### Crystals that contain scandium: volume per atom and elastic constant C12

Calculated values (PBEsol, VASP) of the volume per atom and elastic constant C12 are listed for 9 crystals that contain scandium.

| crystal | structure | volume per atom (Å³) | C12 (GPa) |
|---|---|---|---|
| Sc2GaN3 | P-3m1 | 10.60 | 133.4 |
| Sc3C2F | P-3m1 | 12.89 | 74.0 |
| Sc3Al2InN6 | P31m | 12.94 | 131.0 |
| Sr2ScNbO6 | Fm-3m | 13.13 | 81.4 |
| KScO2 | R-3m | 13.50 | 64.3 |
| Sc2AgAu | Heusler | 19.08 | 89.9 |
| Y3ScP4 | Pm-3m | 21.09 | 28.1 |
| ScAlSb2 | P4/mmm | 24.23 | 73.0 |
| Sc2AgAsSe2 | I-4m2 | 26.89 | 52.5 |

The volume per atom tends to be smaller where the elastic constant C12 is higher. An exception: the elastic constant C12 of Sc2AgAu is higher than that of Sc3C2F (89.9 GPa against 74.0 GPa), but its volume per atom is larger (19.08 Å³ against 12.89 Å³). Sc3C2F and ScAlSb2 have nearly the same elastic constant C12 (74.0 GPa and 73.0 GPa) but clearly different volumes per atom: 12.89 Å³ and 24.23 Å³. Range of the volume per atom: from 10.60 Å³ for Sc2GaN3 to 26.89 Å³ for Sc2AgAsSe2.